**Density of states near the Fermi level and Fermi velocity of crystals that contain arsenic**

Below are the density of states near the Fermi level and Fermi velocity for 6 crystals that contain arsenic. I computed every value with r2SCAN in VASP 6.6.1. The structures are not relaxed at this level. I took them from a rev-vdW-DF2 relaxation done beforehand.

| crystal | DOS within 0.2 eV of the Fermi level (states/eV per atom) | mean Fermi velocity (×10⁵ m/s) |
|---|---|---|
| BeSiAs2 (P-6m2) | 0.5 | 6.843 |
| ZrPbAsN (P3m1) | 0.4 | 7.338 |
| GePbAsP (R3m) | 0.3 | 9.169 |
| GePbSbAs (R3m) | 0.3 | 10.367 |
| SiPbAsP (R3m) | 0.3 | 10.230 |
| B2AsN (P-3m1) | 0.2 | 9.321 |

I get the lowest density of states near the Fermi level for B2AsN (0.2 states/eV per atom) and the highest density of states near the Fermi level for BeSiAs2 (0.5 states/eV per atom). On the whole the density of states near the Fermi level falls as the Fermi velocity rises, with some exceptions. Compare GePbSbAs and B2AsN. The Fermi velocity of GePbSbAs is higher (10.367 ×10⁵ m/s against 9.321 ×10⁵ m/s), and still its density of states near the Fermi level is higher (0.3 states/eV per atom against 0.2 states/eV per atom).